Listed below are the maximum gap near the Fermi level, distance to the site's neighbours and change in volume per atom of 18 point defects in crystals that contain germanium. All values were calculated at the r2SCAN level, with the unnamed plane-wave code used throughout.

```
crystal,crystal structure,defect,max. gap near the Fermi level (eV),mean distance to neighbours (Å),change in volume (%)
Ge2SnTe2Se,Cm,"In-doped, cell of 24 atoms",0.33,3.10,-0.61
MgCu2GeTe4,I-42m,"Pb-doped, cell of 40 atoms",0.27,3.09,3.91
GeO2,P4_12_12,"Br-doped, cell of 24 atoms",1.96,2.66,17.67
Si3Ge11,Cm,"In-doped, cell of 28 atoms",0.21,2.59,1.63
SiGe3,P-4m2,"In-doped, cell of 64 atoms",0.43,2.57,0.95
CaHgGeSe3,P-6,"In-doped, cell of 36 atoms",0.78,2.50,-0.93
Ge,diamond,"Mo-doped, cell of 54 atoms",0.35,2.49,0.40
Ag2GeS3,Cmc2_1,"In-doped, cell of 36 atoms",0.90,2.47,1.06
SiGe,P-6m2,"6.25% Al, +0.8% biaxial strain in the (0001) plane",0.50,2.45,0.49
MgGeAs2,I-42d,"P-doped, cell of 32 atoms",0.92,2.41,-0.05
K2Ag2SiGeO6,C2,"Hg-doped, cell of 36 atoms",1.32,2.32,1.75
SiGe5N8,I-4,"S-doped, cell of 28 atoms",1.62,2.25,5.01
Si2GeSn,R3m,"B-doped, cell of 28 atoms",0.34,2.23,-3.04
CaGe2O5,Pbam,"Sn-doped, cell of 32 atoms",3.63,2.04,2.83
GeC,P3m1,"N-doped, cell of 40 atoms",1.38,2.02,0.00
MgGa2GeN4,I-4,"Zn-doped, cell of 40 atoms",2.19,2.00,0.33
Si2GeN4,Imma,"C-doped, cell of 28 atoms",1.01,1.94,1.21
GeBi2O5,Cmc2_1,"Si-doped, cell of 32 atoms",3.11,1.64,-0.99
```

Crystals with a larger maximum gap near the Fermi level tend to have a smaller distance to the site's neighbours. A departure from this tendency is seen for Br-doped GeO2 and B-doped Si2GeSn. Although the maximum gap near the Fermi level of Br-doped GeO2 (1.96 eV) is larger than that of B-doped Si2GeSn (0.34 eV), its distance to the site's neighbours is larger, at 2.66 Å against 2.23 Å. For the 4 entries that contain oxygen, the maximum gap near the Fermi level averages 2.50 eV. The remaining entries average 0.80 eV. The largest maximum gap near the Fermi level in the table is found for Sn-doped CaGe2O5 (3.63 eV), and the smallest for In-doped Si3Ge11 (0.21 eV).